Crystals of space group Cm that contain selenium: band gaps

The table below gives band gaps for 9 crystals of space group Cm that contain selenium, calculated with G0W0@PBE using VASP. The crystal structures were relaxed beforehand with a different method, PBEsol. Keep in mind that the mean atomic mass is fixed by the formula alone and is not a calculated result.

```
crystal	mean atomic mass (u)	band gap (eV)
Zn2SeS	60.4	2.8
ZrHfPb2Se6	115.8	1.7
LiGaSeS	46.9	1.4
ZrSnPb2Se6	109.8	1.4
NaAsSe2	64.0	1.2
Tl3AsSeS2	118.7	1.2
ZrTiPb2Se6	102.7	1.0
Tl3AsSe2S	125.4	0.8
LiAsSe2	60.0	0.6
```

In this table the band gap and the mean atomic mass show no clear relation.